# Results for crystals that contain boron: band gaps

This table contains 21 crystals that contain boron. Their band gaps were not taken from experiment but calculated with LDA in FLEUR MaX-R8.1. Prior to these calculations, all structures were relaxed with r2SCAN+rVV10. The mean atomic mass listed in the table follows from the formula of each crystal rather than from the computed results.

| crystal | structure | mean atomic mass (u) | band gap (eV) |
|---|---|---|---|
| BN | R3m | 12 | 3.94 |
| BN | wurtzite | 12 | 4.95 |
| AlB2N3 | Fmm2 | 15 | 2.73 |
| InB2N3 | Fmm2 | 30 | 1.93 |
| InBN2 | P-6m2 | 38 | 0.00 |
| GaBAsP | R3m | 47 | 0.59 |
| Ga3B3AsN5 | P3m1 | 32 | 0.00 |
| GaBN2 | P3m1 | 27 | 0.89 |
| BAs | zinc blende | 43 | 1.13 |
| B2PN | P-6m2 | 17 | 0.38 |
| GaBPN | P3m1 | 31 | 0.00 |
| BS | R-3m | 21 | 1.80 |
| BN | Fmm2 | 12 | 3.26 |
| BN | P-6m2 | 12 | 4.17 |
| BP | R3m | 21 | 0.75 |
| BN | NiAs type | 12 | 1.68 |
| BS | NiAs type | 21 | 0.00 |
| BS | wurtzite | 21 | 0.00 |
| BN | zinc blende | 12 | 4.35 |
| AlB2N3 | Cm | 15 | 2.64 |
| InBN2 | P3m1 | 38 | 0.00 |

In general, a higher mean atomic mass goes with a smaller band gap in this table, although the relation does not hold for every pair. One deviation is found for BAs and BS (NiAs type). The mean atomic mass is 43 u for BAs and 21 u for BS (NiAs type), while the band gap is 1.13 eV and 0.00 eV, so the band gap of BAs is larger despite its higher mean atomic mass. Another exception is given by InB2N3 and B2PN. Although the mean atomic mass of InB2N3 is higher than that of B2PN (30 u against 17 u), the band gap of InB2N3 is larger (1.93 eV against 0.38 eV). When the table is divided into the 4 crystals that contain gallium and the rest, mean values of the band gap of 0.37 eV and 1.98 eV are found.

Band gaps calculated with LDA are usually smaller than measured ones.